PBEsol calculations in the unnamed code give the maximum zone-centre phonon frequency without LO shift, density, bulk modulus and shear modulus of the 7 crystals that contain zirconium listed here.

```
crystal,structure,"max. phonon at Γ, no LO shift (cm⁻¹)",density (g/cm³),bulk modulus (GPa),shear modulus (GPa)
ZrTi5N6,C2/m,631.35,5.9,287.99,187.61
ZrGeO4,P4/nbm,778.41,6.1,233.73,76.34
ZrTiGe2O8,Immm,805.47,5.4,219.56,112.32
ZrTiN,Cmmm,595.10,6.1,200.78,115.17
ZrSn2N4,R3m,765.91,6.8,186.19,82.46
Zr2TaWN2,P4mm,528.91,11.0,169.95,67.17
ZrTaGe2,R-3m,254.35,9.3,140.84,60.36
```

A higher density tends to go with a lower bulk modulus. Exceptions exist. For ZrTi5N6, the density is 5.9 g/cm³ and the bulk modulus 287.99 GPa, for ZrTiGe2O8 they are 5.4 g/cm³ and 219.56 GPa, so the density of ZrTi5N6 is higher while its bulk modulus is higher. The 3 crystals that contain titanium have a mean density of 5.8 g/cm³, the others one of 8.3 g/cm³.